The table lists substitution energy, change in volume per atom and distance to the site's neighbours for 10 strontium-doped crystals, calculated with PBEsol in VASP.

```
crystal    crystal structure                      defect  substitution energy (eV)  change in volume (%)  mean distance to neighbours (Å)
CdTe             zinc blende  Sr-doped, cell of 32 atoms                    -1.659                   2.5                            3.136
KNiF3       cubic perovskite  Sr-doped, cell of 30 atoms                    -1.921                   1.9                            2.727
Cs2YAgCl6              Fm-3m  Sr-doped, cell of 40 atoms                     2.090                   1.1                            2.804
CaSi2                   R-3m  Sr-doped, cell of 36 atoms                     0.273                   1.0                            3.124
LaY2AlO6                  R3  Sr-doped, cell of 30 atoms                     4.181                   0.6                            2.489
LaPt5                 P6/mmm  Sr-doped, cell of 36 atoms                     1.391                   0.1                            3.356
BaZrO3      cubic perovskite  Sr-doped, cell of 40 atoms                     0.188                  -0.5                            2.931
Ba2HfTiO6              Fm-3m  Sr-doped, cell of 40 atoms                    -0.080                  -0.7                            2.839
BaTiO3                  Amm2  Sr-doped, cell of 30 atoms                    -0.232                  -1.4                            2.793
BaH2                fluorite  Sr-doped, cell of 48 atoms                    -0.103                  -1.4                            2.592
```

Sorting by change in volume per atom gives no recognizable pattern in substitution energy. Of all entries, Sr-doped LaY2AlO6 reaches the highest substitution energy (4.181 eV), while Sr-doped KNiF3 has the lowest (-1.921 eV).